Data set of crystals of four elements: effective electron mass and electronic permittivity

This table lists the effective electron mass and electronic permittivity of 15 crystals of four elements. All values were calculated with PBE in VASP.

| crystal | electron mass (mₑ) | electronic relative permittivity |
|---|---|---|
| ZrHfSn2O8 (I-4) | 0.419 | 5.188 |
| MgZn2GeO4 (P3m1) | 0.311 | 5.290 |
| Sr2ScTaO6 (C2/m) | 0.680 | 4.680 |
| LaYAl2O6 (P-3m1) | 0.398 | 3.942 |
| TiTaAlO6 (P4_2nm) | 1.365 | 5.779 |
| ZrHf2TiO8 (C222) | 0.947 | 4.747 |
| CaZr2PbO6 (P4/mmm) | 0.655 | 5.685 |
| Hf2TiSiO8 (I-4m2) | 1.711 | 4.458 |
| Li2ZrTeO6 (R3) | 0.782 | 4.362 |
| LiPbIO (C2/m) | 0.500 | 4.627 |
| LiTa2AgO6 (Cmmm) | 0.428 | 6.118 |
| CsRbSnCl6 (F-43m) | 0.626 | 2.713 |
| Rb2SnBr3Cl3 (Fmm2) | 0.469 | 2.979 |
| BaSrZr2O6 (I4mm) | 0.609 | 4.700 |
| CaLiInF6 (P-31c) | 0.685 | 2.190 |

Hf2TiSiO8 has the largest effective electron mass in the table, at 1.711 mₑ. The smallest effective electron mass belongs to MgZn2GeO4, at 0.311 mₑ. We see no clear connection between the electronic permittivity and the effective electron mass of these crystals. TiTaAlO6 (5.779) and CaZr2PbO6 (5.685) are close in electronic permittivity, but their effective electron masses differ clearly, at 1.365 mₑ and 0.655 mₑ. Of the crystals in the table, 3 contain titanium. Their effective electron mass averages 1.341 mₑ, while the other crystals average 0.547 mₑ.